Crystals of space group F-43m compared by minimum optical phonon frequency and Poisson's ratio

Below are 7 crystals of space group F-43m. Their minimum optical phonon frequency and Poisson's ratio were calculated using PET-MAD-S 1.6 as implemented in UPET.

| crystal | min. optical phonon at Γ (cm⁻¹) | Poisson's ratio |
|---|---|---|
| TiAlCuW | 167.58 | 0.3988 |
| Li2GaAu | 126.72 | 0.3070 |
| LiCdPdSn | 119.50 | 0.3315 |
| TiCu4Ir | 99.31 | 0.2931 |
| NaTlGeF6 | 73.92 | 0.2979 |
| Na2AuSn | 67.33 | 0.3133 |
| Cu4AgSn | 64.54 | 0.3393 |

The Poisson's ratio ranges from 0.2931 for TiCu4Ir to 0.3988 for TiAlCuW. In this table there is no clear relation between minimum optical phonon frequency and Poisson's ratio. Averaged over the 3 crystals that contain copper, the Poisson's ratio is 0.3437. For the others it is 0.3124.